The table below lists the maximum gap near the Fermi level, distance to the site's neighbours and change in volume per atom of 17 point defects in crystals that contain oxygen, calculated with r2SCAN in VASP 6.6.1.

| crystal | crystal structure | defect | max. gap near the Fermi level (eV) | mean distance to neighbours (Å) | change in volume (%) |
|---|---|---|---|---|---|
| KBrO3 | R3m | 14.3% Ba | 3.76 | 2.899 | -2.42 |
| AlFeBi2O6 | R3 | Ti-doped, cell of 40 atoms | 1.56 | 2.045 | -2.12 |
| Ta2O5 | Pbam | 12.5% W | 3.22 | 1.885 | -0.26 |
| SrSiO3 | cubic perovskite | K-doped, cell of 40 atoms | 3.71 | 2.614 | -0.15 |
| ZrHf3O8 | P-4m2 | 16.7% Ta | 3.84 | 1.992 | -0.11 |
| ZnO | zinc blende | 6.25% H | 1.73 | 2.021 | 0.42 |
| SrHfO3 | Cmcm | 4.17% N | 2.58 | 2.132 | 0.51 |
| MgZnO2 | Cm | 25% Fe | 1.08 | 1.994 | 0.52 |
| ZrHfGe2O8 | I-4 | 25% Ga | 4.56 | 1.859 | 0.93 |
| YAlO3 | R-3c | 8.33% N | 3.53 | 1.935 | 1.08 |
| ZrO2 | Pca2_1 | 12.5% N | 1.85 | 2.189 | 1.49 |
| BaSrTi2O6 | Pmm2 | Hf-doped, cell of 40 atoms | 2.57 | 2.056 | 1.84 |
| AlGa2InO6 | R3 | Cd-doped, cell of 40 atoms | 2.71 | 2.202 | 2.81 |
| InGaZnO4 | R3m | Sr-doped, cell of 28 atoms | 1.91 | 2.429 | 2.90 |
| Sr2MgSO6 | Fm-3m | Ag-doped, cell of 40 atoms | 2.76 | 2.206 | 3.87 |
| InBO3 | R-3c | 25% Si | 2.61 | 1.585 | 6.81 |
| Lu6WO12 | R-3 | 8.33% S | 2.84 | 2.610 | 7.85 |

No clear trend connects the distance to the site's neighbours with the change in volume per atom among these crystals.